**Point defects in crystals that contain oxygen: gap between filled and empty levels and maximum atomic spin moment**

The values in the table are not measured but calculated: gap between filled and empty levels and maximum atomic spin moment for 12 point defects in crystals that contain oxygen, obtained with r2SCAN+rVV10 in the unnamed plane-wave code. The structures were not relaxed with the same method: that step was done earlier with PBEsol.

| crystal | crystal structure | defect | gap between filled and empty levels (eV) | max. spin moment of an atom (μB) |
|---|---|---|---|---|
| Li3AsO4 | Pmn2_1 | F-doped, cell of 32 atoms | 1.28 | 0.139 |
| ScAl3O6 | R3 | F-doped, cell of 40 atoms | 0.00 | 0.217 |
| YNbGe2O8 | I-4 | Nb-on-Ge antisite (site 2 of 2), cell of 24 atoms | 0.00 | 0.256 |
| AlGaCu2O4 | C2/m | Al vacancy, +2.4% biaxial strain in the (10-10) plane, cell of 31 atoms | 0.00 | 0.285 |
| WPbO4 | I4_1/a | Cl-doped, cell of 24 atoms | 0.81 | 0.311 |
| MgZn4Cd3O8 | Cm | Zn vacancy (site 3 of 3), cell of 31 atoms | 0.00 | 0.358 |
| ZnAg2O4 | I4_1/amd | Cu interstitial, cell of 29 atoms | 0.00 | 0.418 |
| HfTiO4 | C2/m | H interstitial, cell of 37 atoms | 0.34 | 0.455 |
| LuScSi2O7 | C2 | N-doped, cell of 33 atoms | 1.59 | 0.511 |
| Ti2CoNiO6 | R3 | Co-on-Ti antisite (site 1 of 2), cell of 40 atoms | 0.00 | 2.619 |
| V2Mn2O7 | C2/m | O vacancy (3-fold site), cell of 32 atoms | 0.02 | 3.873 |
| MnSeO4 | Cmcm | Mn vacancy, cell of 35 atoms | 0.00 | 3.960 |

The largest maximum atomic spin moment in the table is that of the Mn vacancy in MnSeO4, at 3.960 μB. At the other end stands F-doped Li3AsO4, with 0.139 μB. In this table, the gap between filled and empty levels and the maximum atomic spin moment show no clear relation.